# Table of mean nearest-neighbour distance and band gap for single layers that contain iodine

The table lists the mean nearest-neighbour distance and band gap of 9 single layers that contain iodine. All values were calculated with LDA in SIESTA 5.4.2.

| crystal | mean nearest-neighbour distance (Å) | band gap (eV) |
|---|---|---|
| YIO | 2.5764 | 3.4 |
| ZrIN | 2.3920 | 1.2 |
| TaInPI | 2.5855 | 0.0 |
| KI | 3.3732 | 4.5 |
| Cd2AsI | 2.6455 | 0.4 |
| Y2C2IBr | 2.1952 | 0.0 |
| CrPI | 2.4656 | 0.0 |
| YCI | 2.2342 | 0.0 |
| BiSbI6 | 3.0219 | 2.3 |

In mean nearest-neighbour distance, YIO and TaInPI hardly differ (2.5764 Å and 2.5855 Å). In band gap they differ clearly (3.4 eV and 0.0 eV). In most cases, the crystal with the larger mean nearest-neighbour distance also has the larger band gap. Compare TaInPI with ZrIN. The mean nearest-neighbour distance is larger for TaInPI (2.5855 Å against 2.3920 Å). The band gap is smaller for TaInPI (0.0 eV against 1.2 eV). This runs against the tendency.